Films with (111) faces: minimum direct gap and mean nearest-neighbour distance

This table lists the minimum direct gap and mean nearest-neighbour distance of 8 films with (111) faces. The values were calculated with r2SCAN in the unnamed code.

```
crystal	crystal structure	film	minimum direct gap (eV)	mean nearest-neighbour distance (Å)
Cu2O(111)	Pn-3m	4.9 Å	0.99	1.82
CdF2(111)	fluorite	12.7 Å	4.20	2.33
CaF2(111)	–	9 Å, F at the surface	7.77	2.34
Mg2C(111)	antifluorite	15.7 Å	1.09	2.35
Cd3Br2F4(111)	–	10 Å, Br at the surface	2.69	2.39
Ca3Cl2F4(111)	–	9 Å, Cl at the surface	6.18	2.43
Cs2SnCl6(111)	Fm-3m	6.2 Å	3.52	2.71
Cs2TeCl6(111)	Fm-3m	12.1 Å	3.09	2.80
```

I could not find a clear trend between the mean nearest-neighbour distance and the minimum direct gap in this table. Among these crystals, the mean nearest-neighbour distance is largest for Cs2TeCl6(111), with 2.80 Å. It is smallest for Cu2O(111), with 1.82 Å. In mean nearest-neighbour distance, CdF2(111) and Mg2C(111) are very close, at 2.33 Å and 2.35 Å. In minimum direct gap, they are far apart, at 4.20 eV and 1.09 eV.